Listed here are 8 crystals that contain lutetium together with their volume per atom and density. The calculations used PBE as implemented in the unnamed code. Only the mean atomic mass is not calculated. It is fixed by the formula.

```json
[
  {"crystal": "LuTlAu4 (P4/mmm)", "volume per atom (Å³)": 28.5, "density (g/cm³)": 11.4, "mean atomic mass (u)": 194.5},
  {"crystal": "Lu3Pt2 (P6/mmm)", "volume per atom (Å³)": 34.8, "density (g/cm³)": 8.7, "mean atomic mass (u)": 183.0},
  {"crystal": "Lu2Al (antifluorite)", "volume per atom (Å³)": 28.5, "density (g/cm³)": 7.3, "mean atomic mass (u)": 125.6},
  {"crystal": "Lu2Se3 (P-3m1)", "volume per atom (Å³)": 30.1, "density (g/cm³)": 6.5, "mean atomic mass (u)": 117.4},
  {"crystal": "LuYN2 (P4/mmm)", "volume per atom (Å³)": 14.2, "density (g/cm³)": 8.6, "mean atomic mass (u)": 73.0},
  {"crystal": "LuSc2N3 (P4mm)", "volume per atom (Å³)": 15.4, "density (g/cm³)": 5.5, "mean atomic mass (u)": 51.2},
  {"crystal": "LuBe3 (Fm-3m)", "volume per atom (Å³)": 12.7, "density (g/cm³)": 6.6, "mean atomic mass (u)": 50.5},
  {"crystal": "LuF4 (R3m)", "volume per atom (Å³)": 15.4, "density (g/cm³)": 5.4, "mean atomic mass (u)": 50.2}
]
```

The volume per atom is largest for Lu3Pt2 and smallest for LuBe3, at 34.8 Å³ and 12.7 Å³ respectively. Crystals with a higher mean atomic mass mostly have a larger volume per atom as well. LuTlAu4 and Lu2Se3 go against this: LuTlAu4 has the higher mean atomic mass of the two (194.5 u against 117.4 u), yet its volume per atom is smaller, 28.5 Å³ against 30.1 Å³.